Below you'll find density of states near the Fermi level and mean nearest-neighbour distance for 11 crystals of three elements. These are calculated values. I used VASP with r2SCAN. The mean atomic mass only depends on the formula. It isn't one of the calculated values.

| crystal | structure | mean atomic mass (u) | DOS within 0.2 eV of the Fermi level (states/eV per atom) | mean nearest-neighbour distance (Å) |
|---|---|---|---|---|
| Ti2SiN | R-3m | 34 | 0.6 | 2.24 |
| Nb3MoN4 | Pmm2 | 54 | 0.3 | 2.21 |
| LiWO3 | cubic perovskite | 48 | 0.2 | 2.09 |
| In2CuAg | P-6m2 | 100 | 0.3 | 2.80 |
| TiBO3 | R-3c | 21 | 0.6 | 1.52 |
| MgSn3S4 | Pm-3m | 64 | 0.0 | 2.84 |
| Hg2TeSe | R-3m | 152 | 0.6 | 2.94 |
| CuAgSn | R3m | 97 | 0.3 | 2.68 |
| ZrAlCu | Imma | 61 | 1.1 | 2.71 |
| La2AsO2 | I4/mmm | 77 | 0.2 | 2.59 |
| Al4CuPt | P4/mmm | 61 | 0.3 | 2.52 |

The mean nearest-neighbour distance ranges from 1.52 Å for TiBO3 to 2.94 Å for Hg2TeSe. Mean nearest-neighbour distance and mean atomic mass tend to go together. Where the mean nearest-neighbour distance is larger, the mean atomic mass is usually higher too. It doesn't hold for every pair. MgSn3S4 has a mean nearest-neighbour distance of 2.84 Å and CuAgSn one of 2.68 Å. Still, the mean atomic mass of MgSn3S4 (64 u) is lower than that of CuAgSn (97 u).